Crystals that contain gallium: volume per atom and density

We calculated the volume per atom and density of 15 crystals that contain gallium with PBE, using VASP 6.6.1, and collected the results in the table below. The mean atomic mass is set by the formula alone, not by the calculations. As a rule, PBE overestimates volumes slightly and so underestimates densities slightly.

```
crystal             mean atomic mass (u)  volume per atom (Å³)  density (g/cm³)
MnGa3 (Fm-3m)                      66.03                  15.0              7.3
Nb4Ga (Im-3m)                      88.27                  20.8              7.0
GaCd (Fd-3m)                       91.07                  21.7              7.0
Ga2InN3 (Cmc2_1)                   49.38                  13.0              6.3
GaF3 (Pm-3n)                       31.68                   9.3              5.6
Ga2BAs3 (P6_3/mmc)                 62.50                  19.3              5.4
GaAsSe3 (P-6m2)                    76.31                  24.8              5.1
GaAs (zinc blende)                 72.32                  23.8              5.0
Al3Ga3N2 (P-3m1)                   39.77                  13.3              5.0
GaSbTe2S (P3m1)                    95.75                  32.6              4.9
GaN (Pm-3n)                        41.87                  14.4              4.8
Ga2O (P4/mmm)                      51.81                  18.9              4.6
Ga5As2P3 (Cm)                      59.14                  22.0              4.5
Al2GaTe4 (I-4)                     90.58                  33.8              4.4
CsGa (P4/mmm)                     101.32                  43.9              3.8
```

There is a clear tendency here. Where the volume per atom is larger, the mean atomic mass is usually higher too. GaAsSe3 and GaCd are an exception. GaAsSe3 has a larger volume per atom than GaCd (24.8 Å³ and 21.7 Å³), but a lower mean atomic mass (76.31 u and 91.07 u). In the table, 3 crystals contain nitrogen. Their mean volume per atom is 13.6 Å³, compared with 23.8 Å³ for the rest. The volume per atom of GaCd (21.7 Å³) is close to that of Ga5As2P3 (22.0 Å³). Their mean atomic mass, however, differs clearly, at 91.07 u against 59.14 u.